# Distance to the site's neighbours, maximum atomic spin moment and change in volume per atom for a set of point defects in crystals that contain oxygen

For each of 11 point defects in crystals that contain oxygen, the table lists the distance to the site's neighbours, maximum atomic spin moment and change in volume per atom. These are computed values, obtained with PBEsol as implemented in Quantum ESPRESSO 7.5.

```
crystal,crystal structure,defect,mean distance to neighbours (Å),max. spin moment of an atom (μB),change in volume (%)
Al3InO6,R3,"Cd-doped, cell of 40 atoms",2.2021,0.09,3.6
Zn3CdO4,Amm2,8.33% Cu,2.0003,0.56,0.0
SiO2,Fddd,"Sb-doped, cell of 36 atoms",1.9730,0.19,2.6
Al3GaO6,R3,"Hg-doped, cell of 40 atoms",2.2258,0.18,2.7
Nb2O5,C2/m,12.5% Ru,1.9457,1.19,-1.3
MgCO3,R-3c,"N-doped, cell of 30 atoms",1.3143,0.35,0.9
Li2BeSiO4,C222_1,6.25% F,1.7248,0.09,2.3
Rb2IBrO6,R3m,16.7% N,1.9117,0.59,1.8
TiO2,P4_2/mnm,"N-doped, cell of 24 atoms",1.9888,0.51,0.7
WO3,ReO3 type,"N-doped, cell of 32 atoms",1.9197,0.46,0.6
LaSO,Cmce,12.5% N,1.6634,0.32,-1.8
```

There is a tendency for the change in volume per atom to be smaller when the maximum atomic spin moment is larger. One exception is Rb2IBrO6 with 16.7% N. Its maximum atomic spin moment is larger than that of LaSO with 12.5% N (0.59 μB against 0.32 μB), and still its change in volume per atom, at 1.8 %, is larger than that of LaSO with 12.5% N, at −1.8 %.